For 13 crystals of three elements, the minimum direct gaps were calculated with LDA using VASP, and the results are collected below. The structures used here come from an earlier relaxation with r2SCAN. Unlike the other columns, the mean atomic mass is not computed but simply read off from the formula.

| crystal | mean atomic mass (u) | minimum direct gap (eV) |
|---|---|---|
| Al3Ga4Sb7 (R3m) | 87 | 0.2 |
| ScIn5N6 (P3m1) | 59 | 0.3 |
| HfSnS4 (Cm) | 71 | 0.7 |
| CuSbS2 (Pnma) | 62 | 0.7 |
| CdSnO3 (Pnma) | 56 | 0.9 |
| ZrSiC2 (P3m1) | 36 | 0.9 |
| MgSiAs2 (I-42d) | 51 | 1.1 |
| Zr3TiO8 (I4/mmm) | 37 | 1.7 |
| AlGa4N5 (R3m) | 38 | 2.1 |
| HfSnO4 (I4_1md) | 60 | 2.2 |
| TaAlO4 (I4_1md) | 45 | 2.5 |
| MgBeC4 (Cmmm) | 14 | 2.6 |
| ZrTiO4 (P2/c) | 34 | 3.3 |

Of all the crystals listed, ZrTiO4 comes out with the largest minimum direct gap (3.3 eV), while Al3Ga4Sb7 has the smallest (0.2 eV). A larger minimum direct gap tends to come with a lower mean atomic mass in this table. It does not hold for HfSnO4 and ZrSiC2. Here the crystal with the larger minimum direct gap, HfSnO4 (2.2 eV against 0.9 eV), is also the one whose mean atomic mass is higher (60 u against 36 u). For the 5 crystals that contain oxygen, the mean minimum direct gap is 2.1 eV, while the other crystals average 1.1 eV.